Crystals of space group C2/m that contain oxygen: computed volume per atom and effective electron mass

Below you find the volume per atom and effective electron mass for 14 crystals of space group C2/m that contain oxygen. The numbers are calculated values. We used PBE in VASP.

```
crystal	volume per atom (Å³)	electron mass (mₑ)
Li5SbO5	10.01	0.55
Mg9ZnCd2O12	10.34	0.33
Ga2O3	11.00	0.22
HfSiSn2O8	11.37	0.29
La2AlGaO6	11.65	0.66
Ca2ZrTiO6	12.42	0.86
AlGaIn2Cd2O8	12.88	0.18
Ca10ZnCdO12	13.77	0.42
GaBiO3	13.84	1.00
ScTaO4	14.02	0.96
LiHf2BiO6	15.43	1.57
LaYCu2O4	16.99	0.76
NaAu7O4	18.50	1.84
KZr2BiO6	18.74	1.34
```

In most cases a larger effective electron mass goes with a larger volume per atom. Take Li5SbO5 and AlGaIn2Cd2O8. The effective electron mass of Li5SbO5 is larger, 0.55 mₑ against 0.18 mₑ. But its volume per atom is smaller, 10.01 Å³ against 12.88 Å³. Among the crystals that contain bismuth, 3 in all, the mean volume per atom is 16.00 Å³. Among the others it is 13.00 Å³.